**Density and volume per atom for crystals that contain tungsten, as calculated**

Calculations with PBE in VASP 6.6.1 give the density and volume per atom for the 7 crystals that contain tungsten in the table below. We include the mean atomic mass for reference. It comes from the chemical formula, not from the calculations.

```
crystal,mean atomic mass (u),density (g/cm³),volume per atom (Å³)
ZrWN2 (P-6m2),75.77,11.2,11.3
PdW2Si5 (P1),76.82,9.1,14.1
Ti2W (Fmmm),93.19,9.3,16.6
W2Cl (P6/mmm),134.38,12.8,17.4
Ti2W (P4/nmm),93.19,8.9,17.4
WSe3 (I4/mmm),105.19,10.0,17.5
Ba2W3 (Pm-3m),165.24,9.5,28.9
```

- As a rule of thumb, a higher mean atomic mass goes with a larger volume per atom in this table, with some exceptions.
- W2Cl and WSe3 go against this. Although W2Cl has the higher mean atomic mass of the two (134.38 u and 105.19 u), its volume per atom of 17.4 Å³ is smaller than the 17.5 Å³ of WSe3.
- The volume per atom ranges from 11.3 Å³ for ZrWN2 up to 28.9 Å³ for Ba2W3.

PBE usually gives volumes slightly larger than measured, and so densities slightly too low.